Quantum ESPRESSO calculations with PBEsol give the maximum gap near the Fermi level and defect formation energy of the 7 point defects in crystals that contain molybdenum listed here.

| crystal | crystal structure | defect | max. gap near the Fermi level (eV) | defect formation energy (eV) |
|---|---|---|---|---|
| CsAlMo2O8 | P-3m1 | Al-on-Mo antisite, cell of 36 atoms | 3.3 | 5.26 |
| MoTe2 | – | Te-on-Mo antisite, sheet, cell of 36 atoms | 0.4 | 3.23 |
| MoSe2 | – | Se-on-Mo antisite, sheet, cell of 36 atoms | 0.5 | 3.06 |
| WMoO6 | P4mm | O vacancy (next to 1 Mo), cell of 31 atoms | 0.4 | 2.90 |
| W3MoO12 | P4 | O vacancy (site 3 of 6), cell of 31 atoms | 0.9 | 2.65 |
| AlCuMo2O8 | P2 | Al-on-Mo antisite (4-fold site), cell of 24 atoms | 1.3 | 1.07 |
| WMoPb2O8 | I-4 | H interstitial, cell of 25 atoms | 2.0 | 0.95 |

Defect formation energy and maximum gap near the Fermi level show no clear relation in this table. All defects are neutral. Their energies are for atom exchange with the pure elements.